**Table of surface energy and minimum direct gap for films with (11-20) faces**

This table gives the surface energy and minimum direct gap of 6 films with (11-20) faces, as obtained from r2SCAN calculations carried out in the unnamed code.

| crystal | crystal structure | film | surface energy (J/m²) | minimum direct gap (eV) |
|---|---|---|---|---|
| Ga4InP5(11-20) | R3m | 7.8 Å | 0.802 | 1.9 |
| Ga2In2AsN3(11-20) | R3m | 8.9 Å | 0.791 | 0.3 |
| AlInSbAs(11-20) | P3m1 | 8.6 Å | 0.525 | 1.5 |
| Mg2ZnCdO4(11-20) | P3m1 | 6.7 Å | 1.153 | 2.0 |
| Zn3HgS4(11-20) | P3m1 | 9.6 Å | 0.371 | 2.0 |
| In4AsP3(11-20) | R3m | 6.3 Å | 0.717 | 1.2 |

Among the crystals in the table, Mg2ZnCdO4(11-20) has the highest surface energy (1.153 J/m²) and Zn3HgS4(11-20) has the lowest surface energy (0.371 J/m²). For these crystals, the surface energy and the minimum direct gap appear to vary independently of each other.